We calculated the surface energy, band gap and net spin moment per atom of 6 films with (110) faces that contain oxygen with PBEsol, running the calculations in Quantum ESPRESSO. The table gathers the results.

| crystal | crystal structure | film | surface energy (J/m²) | band gap (eV) | net moment per atom (μB) |
|---|---|---|---|---|---|
| VCrO4(110) | Cmcm | 4.6 Å | 0.41 | 0.3 | 0.5 |
| VO2(110) | P4_2/mnm | 6.4 Å | 0.37 | 0.0 | 0.3 |
| TiTaO4(110) | I4_1md | 4.7 Å | 1.18 | 0.0 | 0.2 |
| Cs2NiO2(110) | I4/mmm | 6.2 Å | 0.14 | 1.1 | 0.4 |
| FeCoO2(110) | P4/mmm | 4.2 Å | 0.56 | 0.0 | 1.7 |
| TaCrO4(110) | I4_1md | 7.0 Å | 1.36 | 0.7 | 0.5 |

Knowing the band gap of a crystal in this table tells you little about its surface energy.